The electron affinity, minimum direct gap and ionisation energy of films that contain magnesium from calculation

For 8 films that contain magnesium I computed the electron affinity, minimum direct gap and ionisation energy with RPBE. The calculations were carried out in GPAW 26.7.0, and the table summarizes the results. The structures used here had been relaxed with PBEsol in advance.

```
crystal         crystal structure    film  electron affinity (eV)  minimum direct gap (eV)  ionisation energy (eV)
Mg2Si(110)           antifluorite   8.9 Å                     3.1                    0.632                    3.76
MgTe3(100)                P-42_1m   3.9 Å                     3.7                    1.039                    4.69
Mg2AsCl(11-20)                R3m   8.7 Å                     4.2                    1.099                    5.22
MgCd2O3(11-20)               P3m1   5.1 Å                     4.1                    1.333                    5.33
MgZnSe2(11-20)                R3m   6.1 Å                     3.3                    2.416                    5.72
MgCdSe2(110)                I-42d  10.6 Å                     3.8                    2.120                    5.90
MgWO4(110)               I4_1/amd   9.5 Å                     3.1                    4.008                    7.12
MgTa2O6(001)             P4_2/mnm  18.4 Å                     4.5                    2.804                    7.27
```

On the whole, the ionisation energy rises with the minimum direct gap: where the minimum direct gap is larger, the ionisation energy is mostly higher too. The trend breaks down for MgZnSe2(11-20) relative to MgCdSe2(110). Its minimum direct gap is larger, at 2.416 eV against 2.120 eV, but its ionisation energy is lower, at 5.72 eV against 5.90 eV.

I find a mean ionisation energy of 6.57 eV for the 3 crystals that contain oxygen, and of 5.06 eV for the rest. The calculated ionisation energy is lowest for Mg2Si(110), with 3.76 eV, and highest for MgTa2O6(001), with 7.27 eV.